### Computed band gap, ionisation energy and electron affinity for a set of single layers

This memo collects calculated band gap, ionisation energy and electron affinity for 11 single layers. The calculations were run with PBE in VASP.

| crystal | band gap (eV) | ionisation energy (eV) | electron affinity (eV) |
|---|---|---|---|
| CaO | 2.485 | 3.8 | 1.32 |
| SiC | 2.537 | 5.0 | 2.49 |
| Ga3Te2S | 1.730 | 5.5 | 3.76 |
| GaSb3Te4Se2 | 0.576 | 4.9 | 4.31 |
| PbSb2Te4 | 0.769 | 5.2 | 4.39 |
| AlSb | 0.588 | 5.0 | 4.40 |
| Y2S3 | 2.573 | 7.1 | 4.55 |
| Y2Se3 | 2.090 | 6.7 | 4.56 |
| Sc3SbTe6 | 0.533 | 5.4 | 4.91 |
| ZrPtS4 | 0.844 | 6.1 | 5.22 |
| MgSnI6 | 1.050 | 6.4 | 5.36 |

The highest ionisation energy in the table belongs to Y2S3 (7.1 eV), and the lowest belongs to CaO (3.8 eV). In most cases, a larger electron affinity goes together with a higher ionisation energy. Comparing AlSb with Ga3Te2S shows an exception. The electron affinity of AlSb is larger (4.40 eV against 3.76 eV), while its ionisation energy is lower (5.0 eV against 5.5 eV).